For 9 crystals that contain indium, the table gives minimum optical phonon frequency and c-axis product of resistivity and mean free path as calculated with PBEsol in VASP 6.6.1.

| crystal | structure | min. optical phonon at Γ (cm⁻¹) | c-axis product of resistivity and mean free path (×10⁻¹⁶ Ω m²) |
|---|---|---|---|
| In2Ni3Ag | P6/mmm | 18 | 7.12 |
| InAu2Sn | P3m1 | 67 | 9.01 |
| In4NiCu | P4/mmm | 72 | 10.67 |
| In4CuAu | P4/mmm | 67 | 10.93 |
| In2Ni3Ag | P-6m2 | 53 | 11.15 |
| In4NiAu | P4/mmm | 75 | 11.71 |
| InCuAuBi | P3m1 | 79 | 14.09 |
| In2Rh | I4/mcm | 73 | 14.66 |
| Zr3In | I4/mmm | 127 | 20.52 |

The c-axis product of resistivity and mean free path ranges from 7.12 ×10⁻¹⁶ Ω m² for In2Ni3Ag (P6/mmm) to 20.52 ×10⁻¹⁶ Ω m² for Zr3In. In most cases, the crystals with the higher minimum optical phonon frequency also have the larger c-axis product of resistivity and mean free path. Against this tendency, In4NiCu has a higher minimum optical phonon frequency than In2Ni3Ag (P-6m2) (72 cm⁻¹ against 53 cm⁻¹) and yet a smaller c-axis product of resistivity and mean free path (10.67 ×10⁻¹⁶ Ω m² against 11.15 ×10⁻¹⁶ Ω m²).